I calculated the formation energy and Fermi velocity of 11 crystals that contain aluminium with PBEsol in Quantum ESPRESSO, and the table below lists the results.

| crystal | formation energy (eV/atom) | mean Fermi velocity (×10⁵ m/s) |
|---|---|---|
| TiTa2Al (P4/mmm) | -0.059 | 2.9 |
| Al2CuAg (P-6m2) | -0.083 | 8.3 |
| V2ZnAl (P4/mmm) | -0.123 | 2.8 |
| AlRu3 (Immm) | -0.124 | 3.2 |
| Al3Ni (P-6m2) | -0.185 | 6.0 |
| NbAl2Ir (I-4m2) | -0.461 | 3.3 |
| TaAlNi2 (Heusler) | -0.462 | 3.5 |
| TiAlFe2 (Heusler) | -0.482 | 2.2 |
| Nb2AlC (R3m) | -0.585 | 4.9 |
| AlWN2 (P-3m1) | -0.764 | 7.3 |
| Al2NiRh (Heusler) | -0.820 | 4.9 |

There is no clear tendency linking the Fermi velocity to the formation energy among these crystals. TiTa2Al has the highest formation energy in the table, -0.059 eV/atom, and Al2NiRh the lowest, -0.820 eV/atom.